**Electron affinity, minimum direct gap and ionisation energy across films that contain hafnium, computed values**

For 13 films that contain hafnium we computed the electron affinity, minimum direct gap and ionisation energy with PBE in SIESTA 5.4.2, and the results are collected in the table. We did not relax the structures with the same method. They had been relaxed with PBEsol before these calculations.

| crystal | crystal structure | film | electron affinity (eV) | minimum direct gap (eV) | ionisation energy (eV) |
|---|---|---|---|---|---|
| Li2HfF6(10-10) | P-31m | 4.3 Å | 0.87 | 7.69 | 8.5 |
| HfSiO4(110) | I4_1/amd | 9.3 Å | 3.30 | 4.49 | 7.8 |
| HfO2(100) | rutile | 7.2 Å | 3.59 | 3.96 | 7.4 |
| KLaHf2O6(100) | I-42m | 5.7 Å | 1.09 | 3.91 | 5.0 |
| BaSrHf2O6(100) | I-42m | 11.6 Å | 1.76 | 3.84 | 5.5 |
| HfZnO3(11-20) | R3c | 5.3 Å | 3.33 | 3.04 | 6.3 |
| Sr2HfTiO6(100) | I4/m | 8.4 Å | 2.89 | 3.00 | 5.9 |
| HfGeO4(100) | I-4m2 | 7.7 Å | 3.81 | 3.00 | 6.5 |
| HfTiO4(001) | P2_1 | 15.2 Å | 1.19 | 2.76 | 3.9 |
| ZrHfO4(001) | P2_1 | 10.5 Å | 0.93 | 2.66 | 3.6 |
| HfSnO4(100) | Cmmm | 6.8 Å | 5.84 | 1.79 | 7.6 |
| HfGeTe4(110) | Cmc2_1 | 7.7 Å | 4.10 | 0.63 | 4.7 |
| HfSiC2(11-20) | P3m1 | 8.2 Å | 2.89 | 0.62 | 3.4 |

In the minimum direct gap column the two ends are Li2HfF6(10-10) and HfSiC2(11-20): Li2HfF6(10-10) has the largest minimum direct gap with 7.69 eV, and HfSiC2(11-20) the smallest minimum direct gap with 0.62 eV. Most crystals with a larger minimum direct gap also show a higher ionisation energy, but this holds as a tendency rather than a rule. Compare KLaHf2O6(100) with HfSnO4(100). Although KLaHf2O6(100) has a larger minimum direct gap (3.91 eV versus 1.79 eV), its ionisation energy is lower (5.0 eV versus 7.6 eV). The minimum direct gap of HfO2(100) (3.96 eV) is very close to that of KLaHf2O6(100) (3.91 eV), while the ionisation energy is clearly different: 7.4 eV for HfO2(100) and 5.0 eV for KLaHf2O6(100).